For 9 point defects in crystals that contain molybdenum, the distance to the site's neighbours, density of states near the Fermi level and change in volume per atom given in the table were obtained from PBEsol calculations performed with the unnamed code.

\begin{tabular}{lrrrrr}
\hline
crystal & crystal structure & defect & mean distance to neighbours (Å) & DOS within 0.4 eV of the Fermi level (states/eV per atom) & change in volume (\%) \\
\hline
MoSi2 & I4/mmm & Cr-doped, cell of 27 atoms & 2.561 & 0.13 & -1.20 \\
Nb3Mo13 & Pm-3m & Ti-doped, cell of 32 atoms & 2.741 & 0.55 & 0.06 \\
W3Mo2 & Fmmm & 4.76\% Nb & 2.740 & 0.54 & 0.29 \\
Ta3WMo2 & Amm2 & 12.5\% Ag & 2.961 & 0.74 & 0.39 \\
NbWMo & P3m1 & Pb-doped, cell of 27 atoms & 2.831 & 0.57 & 1.06 \\
MoP2 & Cmc2\_1 & Au-doped, cell of 36 atoms & 2.582 & 0.23 & 1.60 \\
W4MoN5 & Amm2 & 25\% Zr & 2.266 & 0.40 & 3.19 \\
TaV2MoSi4 & Pmm2 & 25\% Zr & 2.823 & 0.58 & 4.76 \\
MoSn3O8 & Cmmm & 6.25\% P & 2.419 & 0.23 & 6.20 \\
\hline
\end{tabular}

Among the crystals in the table, Ta3WMo2 with 12.5% Ag has the highest density of states near the Fermi level (0.74 states/eV per atom), whereas Cr-doped MoSi2 has the lowest (0.13 states/eV per atom). In general, a larger distance to the site's neighbours goes along with a higher density of states near the Fermi level in this set.

For Cr-doped MoSi2 and W4MoN5 with 25% Zr the tendency does not hold. With 2.561 Å, the distance to the site's neighbours of Cr-doped MoSi2 is larger than the 2.266 Å of W4MoN5 with 25% Zr, yet its density of states near the Fermi level, 0.13 states/eV per atom, is lower than 0.40 states/eV per atom. A mean density of states near the Fermi level of 0.56 states/eV per atom is found for the 4 crystals that contain tungsten, against 0.34 states/eV per atom for the remaining crystals.